### Computed ionisation energy and minimum direct gap for films that contain lead

The table covers 8 films that contain lead. Their ionisation energy and minimum direct gap were obtained from calculations with HSEsol in VASP 6.6.1. The structures used here come from an earlier relaxation with PBEsol.

```
crystal             crystal structure                     film  ionisation energy (eV)  minimum direct gap (eV)
PbF2(001)                  P2_12_12_1                   16.1 Å                   7.480                      5.5
Ca6Pb4S5F10(11-20)                  –  10 Å, Pb at the surface                   5.526                      3.2
CdPbTeSe(11-20)                  P3m1                    6.9 Å                   5.430                      2.4
Pb4TeSe3(100)                    C2/m                   21.4 Å                   5.413                      1.0
Pb2TeS(11-20)                    R-3m                    4.4 Å                   5.266                      2.2
SnPbTeSe(11-20)                   R3m                    4.4 Å                   5.032                      1.6
Pb3Te2Se(10-10)                 P-3m1                   15.5 Å                   4.926                      0.9
Pb2SeS(110)                    P4/mmm                    9.0 Å                   4.683                      1.1
```

The minimum direct gap ranges from 0.9 eV for Pb3Te2Se(10-10) to 5.5 eV for PbF2(001). Crystals with a larger minimum direct gap tend to have a higher ionisation energy as well. SnPbTeSe(11-20) has a larger minimum direct gap than Pb4TeSe3(100), 1.6 eV against 1.0 eV, but a lower ionisation energy, 5.032 eV against 5.413 eV. This runs against the trend.